### Results for crystals that contain nickel: maximum atomic spin moment, volume per atom and band gap on the k-point mesh

Calculations with PBE+U in VASP 6.6.1 gave the maximum atomic spin moment, volume per atom and band gap on the k-point mesh shown below for 10 crystals that contain nickel. A gap below 0.1 eV counts as zero. Unlike the other columns, the mean atomic mass is fixed by the formula alone.

```
crystal      structure  max. spin moment of an atom (μB)  volume per atom (Å³)  mean atomic mass (u)  gap on the k-point mesh (eV)
MgNi3Si2O8       P-3m1                               1.8                 10.59                  27.5                          3.76
Ni3P2O8         P2_1/c                               1.8                 11.01                  28.2                          4.19
Ca3CoNiO6         R-3c                               1.8                 11.52                  30.4                          1.33
MnNiBi2O6       P2_1/c                               3.2                 11.96                  62.8                          0.61
Sr5Cr4NiO14       C2/m                               2.9                 13.48                  38.7                          0.00
Ni2Sn2PbO8        R-3m                               1.8                 13.51                  53.1                          0.00
Eu2Ga5Ni12        R-3m                               6.7                 13.94                  71.4                          0.00
GdYNi7            R-3m                               6.9                 14.17                  73.0                          0.00
Rb2MnNi3F12       R-3m                               3.1                 15.39                  35.0                          0.76
Eu3In7Ni2         Cmmm                               6.8                 25.95                 114.8                          0.00
```

The 6 crystals that contain oxygen have a mean band gap on the k-point mesh of 1.65 eV. The others average 0.19 eV. Crystals with a larger band gap on the k-point mesh mostly have a lower mean atomic mass. The tendency does not hold for MnNiBi2O6 and Sr5Cr4NiO14. Although MnNiBi2O6 has the larger band gap on the k-point mesh, 0.61 eV against 0.00 eV, its mean atomic mass of 62.8 u is higher than the 38.7 u of Sr5Cr4NiO14.